Crystals of three elements: maximum atomic spin moments

Calculated maximum atomic spin moments for 9 crystals of three elements follow. Method: rVV10, program: VASP 6.6.1. Structures were relaxed beforehand with PBE. The mass column is derived from the formula alone.

```
crystal,structure,max. spin moment of an atom (μB),mean atomic mass (u)
CoNiSn2,Pmm2,0.5,88.76
VSiC2,P-4m2,0.6,25.76
Ti2Co21B6,Fm-3m,1.6,48.21
Co3Ni2Pd2,R3m,1.8,72.43
LaMnSi,P4/nmm,1.9,73.98
Mn2CoNi,Pmmm,2.3,56.88
TiMnO4,Cmmm,2.6,27.80
AlFeCo2,P4/mmm,2.8,50.17
Rb2MnSe2,Ibam,4.2,76.76
```

Maximum atomic spin moment and mean atomic mass show no clear relation in this table. Rb2MnSe2 has the largest maximum atomic spin moment, 4.2 μB. CoNiSn2 has the smallest, 0.5 μB.